### Table of transverse speed of sound and longitudinal speed of sound for crystals of four elements

The table lists the transverse speed of sound and longitudinal speed of sound of 16 crystals of four elements, calculated with PET-OMat-S in UPET 0.3.1.

```json
[
  {"crystal": "Y2AlGa3N6 (P1)", "transverse speed of sound (km/s)": 3.56, "longitudinal speed of sound (km/s)": 6.761},
  {"crystal": "Ta2NbCr3N6 (P31m)", "transverse speed of sound (km/s)": 2.25, "longitudinal speed of sound (km/s)": 5.581},
  {"crystal": "HfCoCu2Se4 (I-42m)", "transverse speed of sound (km/s)": 1.48, "longitudinal speed of sound (km/s)": 3.692},
  {"crystal": "NiPd3Pt2Si3 (Amm2)", "transverse speed of sound (km/s)": 1.67, "longitudinal speed of sound (km/s)": 4.402},
  {"crystal": "NbVIr2O8 (Pmmm)", "transverse speed of sound (km/s)": 3.23, "longitudinal speed of sound (km/s)": 6.481},
  {"crystal": "Ta3Nb3AsP5 (Cm)", "transverse speed of sound (km/s)": 3.47, "longitudinal speed of sound (km/s)": 6.127},
  {"crystal": "LiFe3Co3Si4 (R3m)", "transverse speed of sound (km/s)": 3.70, "longitudinal speed of sound (km/s)": 6.889},
  {"crystal": "AlGa3Sb2As2 (Fmm2)", "transverse speed of sound (km/s)": 2.61, "longitudinal speed of sound (km/s)": 4.455},
  {"crystal": "Al5GaIn2As8 (Imm2)", "transverse speed of sound (km/s)": 2.84, "longitudinal speed of sound (km/s)": 4.988},
  {"crystal": "TiAlWMo (P4mm)", "transverse speed of sound (km/s)": 2.91, "longitudinal speed of sound (km/s)": 5.475},
  {"crystal": "Sc2Al2InN5 (R3m)", "transverse speed of sound (km/s)": 4.86, "longitudinal speed of sound (km/s)": 8.395},
  {"crystal": "ScAl2GaN4 (Cm)", "transverse speed of sound (km/s)": 4.52, "longitudinal speed of sound (km/s)": 8.356},
  {"crystal": "Pb4Te2SeS (C2/m)", "transverse speed of sound (km/s)": 1.69, "longitudinal speed of sound (km/s)": 3.049},
  {"crystal": "SrCdPCl (Pmm2)", "transverse speed of sound (km/s)": 1.87, "longitudinal speed of sound (km/s)": 3.571},
  {"crystal": "Cr2Cu2AsP (P4mm)", "transverse speed of sound (km/s)": 2.81, "longitudinal speed of sound (km/s)": 5.116},
  {"crystal": "HfTi2VN4 (P2/m)", "transverse speed of sound (km/s)": 4.30, "longitudinal speed of sound (km/s)": 7.582}
]
```

In most cases, a higher longitudinal speed of sound was accompanied by a higher transverse speed of sound. For Ta2NbCr3N6 and Al5GaIn2As8, the relation was reversed: Ta2NbCr3N6 had the higher longitudinal speed of sound (5.581 km/s, compared with 4.988 km/s), yet its transverse speed of sound (2.25 km/s) was lower than that of Al5GaIn2As8 (2.84 km/s).

Not all of the crystals considered here are known to be accessible in practice, since some exist only on paper, and calculations of this kind do not settle the question.